The table below covers 11 point defects in crystals that contain zirconium. The change in volume per atom and distance to the site's neighbours in it were calculated with PET-OMat-S, using UPET 0.3.1.

```
crystal,crystal structure,defect,change in volume (%),mean distance to neighbours (Å)
ZrCrO3,Pnma,8.33% N,-2.91,2.0496
ZrHfCN,R3m,14.3% W,-1.45,2.2869
ZrTi2Cr2N5,R3m,6.67% C,0.51,2.1801
ZrHfN2,Pm,16.7% C,1.31,2.2816
ZrO2,Ccce,"25% F, +1.5% biaxial strain in the (110) plane",0.99,2.2495
Zr4Ge3Sn,P3m1,"8.33% Sb, +2.4% biaxial strain in the (0001) plane",0.87,2.8555
ZrSe2,P2_1/c,25% Nb,-0.88,2.7050
Zr2HfTiO8,P-42m,12.5% N,2.18,2.1604
Zr4Co7Si6,Im-3m,8.33% Sn,1.95,2.7369
Zr2Ni,I4/mcm,"12.5% Cu, +1.2% biaxial strain in the (001) plane",0.07,2.7542
Zr8C3N5,Cm,10% O,0.16,2.3929
```

The change in volume per atom spans from −2.91 % for ZrCrO3 with 8.33% N up to 2.18 % for Zr2HfTiO8 with 12.5% N. Knowing the distance to the site's neighbours of a crystal in this table doesn't really tell you much about its change in volume per atom.